The table below lists volume per atom and density for 9 crystals that contain rhenium, all calculated with PBEsol in Quantum ESPRESSO.

```
crystal   structure  volume per atom (Å³)  density (g/cm³)
Re2N3F3          C2                 12.57              7.8
Re3MoO12     P4/mmm                 13.28              6.6
V2AlRe      Heusler                 13.59              9.6
AuReO4       I4_1/a                 13.60              9.1
La3ReO8        Cmcm                 13.77              7.3
GaAgRe2      P4/mmm                 14.71             15.5
Re2WMo5       P-4m2                 15.31             14.0
ReW2Mo         Ama2                 15.46             17.5
RbReN2F2       C2/c                 16.76              5.6
```

Of all entries, RbReN2F2 shows the largest volume per atom, 16.76 Å³, and Re2N3F3 the smallest, 12.57 Å³. In this table, density and volume per atom don't appear to be related in any clear way. Recall that density is just mean atomic mass over volume per atom. In u and Å³, the factor 1.6605 turns this into g/cm³. For the 3 entries that contain oxygen, the mean volume per atom comes to 13.55 Å³. The remaining crystals average 14.73 Å³.